This table holds calculated shear modulus, density and bulk modulus for 11 crystals that contain calcium. The method was MACE-MPA-0, run in MACE.

```
crystal    structure  shear modulus (GPa)  density (g/cm³)  bulk modulus (GPa)
Ca2NbAlO6     P4/mmm                 92.7              4.1                 180
BaCaTa2O6      Fm-3m                 67.8              7.8                 177
BaCaSn2O6      Fm-3m                 85.3              6.0                 143
SrCaZr2O6       Pmm2                 45.2              4.5                 120
Ca4SnPbO8       P2/m                 55.4              5.2                 112
SrCaO2         P-6m2                 45.8              4.2                  95
CaMgZr2P4     P4/mmm                 54.1              3.9                  91
Ca4SeO3        Pm-3m                 55.0              3.3                  86
CaPbC2O6         R-3                 23.5              4.4                  65
Ca3Cu8         Im-3m                 30.9              5.5                  62
Ba2CaPbO      P4/mmm                 23.0              5.8                  39
```

The highest density belongs to BaCaTa2O6, with 7.8 g/cm³. The lowest density belongs to Ca4SeO3, with 3.3 g/cm³. There is no clear link between density and bulk modulus in this table. Take the averages. The 3 crystals that contain barium come to 6.5 g/cm³ in density, and the rest to 4.4 g/cm³.